# Computed minimum direct gap, effective electron mass and effective hole mass for crystals that contain copper

Calculated minimum direct gap, effective electron mass and effective hole mass (method LDA, code GPAW) are tabulated for 12 crystals that contain copper. Structure relaxation was done separately, with PBEsol, before these calculations. The mean atomic mass follows directly from the composition and is not a calculated quantity.

```
crystal     structure  minimum direct gap (eV)  electron mass (mₑ)  mean atomic mass (u)  hole mass (mₑ)
NbCu3Se4        P-43m                    1.756                1.03                    75            0.57
NbCu3Se3S         R3m                    1.821                1.03                    69            0.57
CuSbS2           Pnma                    0.850                0.62                    62            3.01
BaCuSF         P4/nmm                    1.473                0.48                    63            0.85
CuBS2           I-42d                    1.629                0.44                    35            0.58
RbTiCuN2        P-4m2                    1.217                0.43                    45            1.38
BaCuSeF        P4/nmm                    1.330                0.41                    75            0.63
BaCaCu4O4       I-4m2                    1.688                0.37                    50            3.27
BaCuTeF        P4/nmm                    0.851                0.32                    87            0.47
CuAg3S2          Ibam                    1.385                0.23                    75            0.98
AlCd2CuTe4      I-42m                    0.686                0.07                   103            0.16
AlInCu2Te4        I-4                    0.434                0.05                    97            0.13
```

Where the effective electron mass is larger, the minimum direct gap is usually larger too. CuSbS2 and BaCaCu4O4 do not follow this: CuSbS2 has the larger effective electron mass (0.62 mₑ against 0.37 mₑ), but its minimum direct gap is smaller (0.850 eV against 1.688 eV). Replacing one element by the next one down its group lowers the effective electron mass each time: BaCuSF 0.48 mₑ, BaCuSeF 0.41 mₑ, BaCuTeF 0.32 mₑ.